## Electron affinity, ionisation energy and band gap across films that contain nitrogen

Here are electron affinity, ionisation energy and band gap for 7 films that contain nitrogen. None of these are measured. They were calculated with LAK in VASP. The structures used here come from an earlier relaxation with r2SCAN.

| crystal | crystal structure | film | electron affinity (eV) | ionisation energy (eV) | band gap (eV) |
|---|---|---|---|---|---|
| B4PN3(010) | Cm | 6.8 Å | 4.1 | 5.9 | 1.84 |
| Al2PN(11-20) | P3m1 | 5.2 Å | 3.6 | 5.7 | 2.03 |
| B3P2N(100) | Imm2 | 7.5 Å | 4.5 | 5.9 | 1.43 |
| NbN(110) | I4_1md | 5.1 Å | 2.8 | 3.0 | 0.29 |
| AlN(110) | zinc blende | 12.4 Å | 2.6 | 5.9 | 3.25 |
| ScGaN2(11-20) | P3m1 | 10.1 Å | 2.3 | 4.5 | 2.25 |
| Li2CN2(100) | I4/mmm | 7.3 Å | 1.3 | 5.1 | 3.83 |

There is a tendency here. A larger band gap mostly means a smaller electron affinity. The tendency does not hold for B4PN3(010) and NbN(110). The band gap is 1.84 eV for B4PN3(010) and 0.29 eV for NbN(110). The electron affinity is 4.1 eV for B4PN3(010) and 2.8 eV for NbN(110), so larger for B4PN3(010).